Crystals that contain tin: computed densities of states at the Fermi level

Below you find the densities of states at the Fermi level for 12 crystals that contain tin. The numbers are calculated values. We used PBEsol in FLEUR. The geometry of each crystal was relaxed earlier, using PBE. Unlike the other columns, the mean atomic mass depends only on the formula.

| crystal | DOS at the Fermi level (states/eV per atom) | mean atomic mass (u) |
|---|---|---|
| BaSnSO2 (P4/mmm) | 0.154 | 64.0 |
| Ni6Sn2B (P-62m) | 0.514 | 66.7 |
| Ni6Sn2P (P-62m) | 0.264 | 69.0 |
| SiSn (Cm) | 0.434 | 73.4 |
| CoCu5Sn2 (Pmm2) | 0.563 | 76.8 |
| ZnNiSn2 (P-3m1) | 0.416 | 90.4 |
| CuSn (NiAs type) | 0.328 | 91.1 |
| MgSn3 (P6_3/mmc) | 0.581 | 95.1 |
| RhSn (NiAs type) | 0.364 | 110.8 |
| Cu3Au3Sn2 (Pm) | 0.290 | 127.4 |
| Ag3Au3Sn2 (Pm) | 0.309 | 144.0 |
| AuSn (NiAs type) | 0.328 | 157.8 |

The mean atomic mass and the density of states at the Fermi level do not follow each other in any clear way in this set. Of all crystals here, MgSn3 has the highest density of states at the Fermi level: 0.581 states/eV per atom. BaSnSO2 has the lowest density of states at the Fermi level: 0.154 states/eV per atom.